For 19 crystals that contain rhenium, the mean nearest-neighbour distance and density were calculated with PET-OMat-S using UPET and are given below. The mean atomic mass is not a calculated result but follows directly from the formula.

| crystal | structure | mean nearest-neighbour distance (Å) | density (g/cm³) | mean atomic mass (u) |
|---|---|---|---|---|
| Re2W | Fmmm | 2.71 | 19.87 | 185.42 |
| NiRe3 | P6_3/mmc | 2.68 | 18.50 | 154.33 |
| Ta2RuRe | Heusler | 2.76 | 16.61 | 162.29 |
| Ga2NiPt4Re | R-3m | 2.62 | 16.15 | 145.58 |
| TiRe2 | P6_3/mmc | 2.70 | 14.20 | 140.10 |
| ZrHfVRe3 | P6_3mc | 2.76 | 14.13 | 146.55 |
| ReC2 | P6_3/mmc | 2.12 | 12.20 | 70.08 |
| LuAlNiRe | F-43m | 2.75 | 11.64 | 111.71 |
| AlGaNi4Re2 | C2/m | 2.56 | 11.58 | 87.99 |
| VRe3P4 | Pmm2 | 2.40 | 10.91 | 91.68 |
| Y2Re4SiGeC2 | Amm2 | 2.22 | 10.86 | 104.74 |
| Hg2Re2O7 | Fd-3m | 2.04 | 10.20 | 80.51 |
| Ba2HfReO6 | P4/mmm | 2.23 | 8.63 | 73.54 |
| CsRe2P2 | I4/mmm | 2.68 | 8.12 | 113.46 |
| Cd2ReC2 | Imm2 | 2.16 | 7.59 | 87.01 |
| FeReS4 | P2/m | 2.27 | 6.81 | 61.72 |
| ReSnO5 | Amm2 | 1.91 | 6.38 | 54.99 |
| Ca3CrReSe7 | I4mm | 2.61 | 4.95 | 75.94 |
| K2ReI6 | Fm-3m | 3.04 | 4.47 | 113.98 |

- As a tendency, the density is higher for the crystals with a higher mean atomic mass.
- The tendency fails for K2ReI6 and ReC2. Although K2ReI6 has the higher mean atomic mass, 113.98 u against 70.08 u, its density of 4.47 g/cm³ is lower than the 12.20 g/cm³ of ReC2.
- The lower density of K2ReI6 comes from its volume per atom of 42.389 Å³, compared with 9.541 Å³ for ReC2. This outweighs its heavier atoms.
- Of the crystals listed, Re2W has the highest density (19.87 g/cm³) and K2ReI6 the lowest (4.47 g/cm³).
- Crystals that contain nickel, 4 in this table, reach a mean density of 14.47 g/cm³. The remaining crystals have a mean of 10.40 g/cm³.

Calculations of this kind cannot tell whether each of these crystals can be prepared, and some of them exist only on paper.